The table gives calculated values for 8 crystals that contain aluminium. It shows the formation energy and maximum atomic spin moment. We used PBE+U in VASP 6.6.1 for all of them.

| crystal | structure | formation energy (eV/atom) | max. spin moment of an atom (μB) |
|---|---|---|---|
| Eu6Al16Pd7 | Fm-3m | −0.60 | 6.8 |
| EuAlCu | Amm2 | −0.20 | 6.8 |
| ZnAl2Fe2O7 | C2/c | −2.38 | 4.3 |
| Ba2Al2FeO6 | C2/m | −2.74 | 3.8 |
| Ca2Al3CoO8 | P2_1 | −3.04 | 3.0 |
| Ba2AlCoF9 | P2_1 | −3.71 | 2.8 |
| VAl2P3O12 | C2 | −2.96 | 1.9 |
| Rb2V2Al2O7 | P1 | −2.55 | 1.8 |

The formation energy is highest for EuAlCu, at −0.20 eV/atom. It is lowest for Ba2AlCoF9, at −3.71 eV/atom. In most cases, a larger maximum atomic spin moment goes with a higher formation energy. There may be exceptions.

Compare Ca2Al3CoO8 with Rb2V2Al2O7. The maximum atomic spin moment is larger for Ca2Al3CoO8 (3.0 μB) than for Rb2V2Al2O7 (1.8 μB). But the formation energy of Ca2Al3CoO8 (−3.04 eV/atom) is lower than that of Rb2V2Al2O7 (−2.55 eV/atom). 5 crystals in the table contain oxygen. Their mean formation energy is −2.73 eV/atom. The other crystals have a mean formation energy of −1.50 eV/atom.